Calculated longitudinal speed of sound, minimum optical phonon frequency, transverse speed of sound and Poisson's ratio of crystals that contain scandium

We begin with a table of 17 crystals that contain scandium. It shows the longitudinal speed of sound, minimum optical phonon frequency, transverse speed of sound and Poisson's ratio of each crystal, calculated in the unnamed plane-wave code with PBE.

```
crystal            structure  longitudinal speed of sound (km/s)  min. optical phonon at Γ (cm⁻¹)  transverse speed of sound (km/s)  Poisson's ratio
ScAlO3      cubic perovskite                                9.54                          -263.69                               5.6             0.23
Sc4AlN5               I4/mmm                                9.87                           -90.79                               6.1             0.19
YSc4AlN6                C2/m                                9.03                           -54.86                               5.5             0.21
ScInCu2O4              P-3m1                                5.85                            45.03                               2.8             0.35
LuScPt2Bi2               R3m                                3.55                            57.50                               1.9             0.31
ScAlCu2O4              P-3m1                                6.88                            61.99                               3.5             0.33
La3ScGe3               P-6m2                                4.04                            63.70                               2.2             0.29
MgScTlAg               F-43m                                3.65                            77.44                               1.9             0.31
YScInN3                 Imm2                                6.92                           112.94                               3.9             0.26
YScAl2O6               P-3m1                                8.52                           118.79                               4.7             0.29
Sc5InN6                 P2/m                                8.63                           119.90                               5.2             0.22
Y2ScAlN4               P-42m                                6.60                           135.22                               3.0             0.37
ScAuSn          half-Heusler                                4.13                           144.68                               2.2             0.29
Sc3AlN4                 C2/m                                9.76                           182.18                               5.9             0.21
Sc3HfN4                Pm-3m                                8.19                           192.63                               5.1             0.19
Sc2CN                 P4/mmm                                9.00                           236.05                               5.3             0.24
ScAlB2N4               P-42m                                9.68                           250.40                               4.7             0.35
```

The minimum optical phonon frequency ranges from -263.69 cm⁻¹ for ScAlO3 to 250.40 cm⁻¹ for ScAlB2N4. Knowing the minimum optical phonon frequency of a crystal in this table does not allow a reliable guess at its longitudinal speed of sound. Averaged over the 4 crystals that contain oxygen, the minimum optical phonon frequency comes to -9.47 cm⁻¹, compared with 109.77 cm⁻¹ for the others. It is customary to report imaginary phonon frequencies as negative values, and the table follows that practice. A negative frequency therefore shows that the structure is not stable in this form.